Table of Debye temperature, bulk modulus and Young's modulus for crystals of space group F-43m

The following table covers 13 crystals of space group F-43m. The Debye temperature, bulk modulus and Young's modulus given there were calculated in GPAW 26.7.0 with PBEsol.

| crystal | elastic Debye temperature (K) | bulk modulus (GPa) | Young's modulus (GPa) |
|---|---|---|---|
| CsNaGeH6 | 266.2 | 21 | 28.7 |
| CsRbNaYCl6 | 206.5 | 22 | 28.9 |
| CsRbAgSbCl6 | 180.6 | 31 | 28.0 |
| Li4ZnCdCl8 | 258.9 | 35 | 34.2 |
| Na4WMoO8 | 369.3 | 57 | 78.7 |
| ZnTeO4 | 195.6 | 64 | 23.1 |
| Li2AlRh | 415.2 | 86 | 102.3 |
| SnSiO4 | 350.0 | 110 | 62.6 |
| LuInCuAu | 200.3 | 110 | 84.5 |
| TiCO4 | 539.0 | 140 | 96.2 |
| Si7PbC8 | 843.2 | 202 | 365.6 |
| Si7SnC8 | 954.0 | 207 | 385.5 |
| Si7GeC8 | 1057.4 | 218 | 422.4 |

Crystals with a higher Young's modulus tend, on the whole, to have a higher Debye temperature as well. An exception can be seen in LuInCuAu, whose Young's modulus (84.5 GPa) is higher than that of CsNaGeH6 (28.7 GPa), while its Debye temperature (200.3 K) is lower than that of CsNaGeH6 (266.2 K). At 1057.4 K, the Debye temperature of Si7GeC8 is the highest in the table. That of CsRbAgSbCl6, at 180.6 K, is the lowest. The 4 crystals that contain carbon have a mean Debye temperature of 848.4 K, the others one of 271.4 K.